The rows hold 6 crystals that contain copper. Their Poisson's ratio, elastic constant C44 and Young's modulus are calculated values, obtained with SevenNet-0 in SevenNet.

\begin{tabular}{lrrrr}
\hline
crystal & structure & Poisson's ratio & C44 (GPa) & Young's modulus (GPa) \\
\hline
Co2CuPd & P4mm & 0.3413 & 88.6 & 140 \\
TaCuW2 & P4mm & 0.4358 & 44.7 & 86 \\
CuBiTe2 & R-3m & 0.3923 & 19.4 & 36 \\
Co3Cu & R-3m & 0.3910 & 15.2 & 119 \\
CuSeCN & P6\_3mc & 0.3839 & 5.9 & 23 \\
CaCu2Se2 & P-3m1 & 0.3995 & 5.7 & 36 \\
\hline
\end{tabular}

At the top for Young's modulus stands Co2CuPd, with 140 GPa. At the bottom stands CuSeCN, with 23 GPa. Where the elastic constant C44 is higher, the Young's modulus is mostly higher too. Compare TaCuW2 with Co3Cu. The elastic constant C44 is 44.7 GPa for TaCuW2 and 15.2 GPa for Co3Cu. The Young's modulus is 86 GPa and 119 GPa. So TaCuW2 has the higher elastic constant C44 and yet the lower Young's modulus.